Below are the minimum optical phonon frequency and Young's modulus for 12 crystals that contain hafnium. I computed every value with MACE-MPA-0 in MACE.

\begin{tabular}{lrrr}
\hline
crystal & structure & min. optical phonon at Γ (cm⁻¹) & Young's modulus (GPa) \\
\hline
Hf4O & Pm-3m & 80 & 145 \\
Hf4AlN3 & P6\_3/mmc & 36 & 282 \\
HfVO4 & I4\_1md & 90 & 231 \\
HfW2N3 & I4/mmm & 45 & 254 \\
HfMoS3 & P2\_1/m & 79 & 129 \\
HfNb3N4 & P-6m2 & 109 & 456 \\
Zr4HfN5 & I4/m & 107 & 330 \\
ZrHfNb2O8 & P2/m & -164 & 240 \\
ZrHfNb2Si8 & Imm2 & 100 & 239 \\
Hf3Si3N8 & R-3m & -97 & 353 \\
HfPtSi2 & Pmn2\_1 & 53 & 100 \\
ZrHf2NbO8 & P-42m & 98 & 107 \\
\hline
\end{tabular}

I find no clear relation between the Young's modulus and the minimum optical phonon frequency in this table. HfNb3N4 has the highest minimum optical phonon frequency in the table (109 cm⁻¹), and ZrHfNb2O8 has the lowest minimum optical phonon frequency (-164 cm⁻¹). I have written imaginary phonon frequencies as negative values in the table. A structure with any of them is not stable in this form.